### A survey of density and volume per atom in crystals of space group Im-3m that contain carbon

For 9 crystals of space group Im-3m that contain carbon, the density and volume per atom were calculated with PBE, using VASP. The results are collected in the table that follows.

```
crystal  density (g/cm³)  volume per atom (Å³)
Hf5C3              13.27                 14.52
Sn3C5               6.73                 12.83
PdC3                6.70                  8.83
Sn3C                6.67                 22.90
ReC6                5.49                 11.16
P3C                 3.66                 11.90
Si3C4               3.30                  9.50
B3C                 2.93                  6.29
C4N                 2.79                  7.38
```

A larger volume per atom usually goes along with a higher density, although the pattern is not strict. The trend fails for P3C against PdC3: P3C leads in volume per atom (11.90 Å³ against 8.83 Å³), but its density is lower (3.66 g/cm³ against 6.70 g/cm³). Density follows from two quantities: the mean atomic mass and the volume per atom. Dividing the first, in u, by the second, in Å³, and multiplying by 1.6605 yields the density in g/cm³. Among these crystals, Sn3C has the largest volume per atom, at 22.90 Å³, and B3C the smallest, at 6.29 Å³.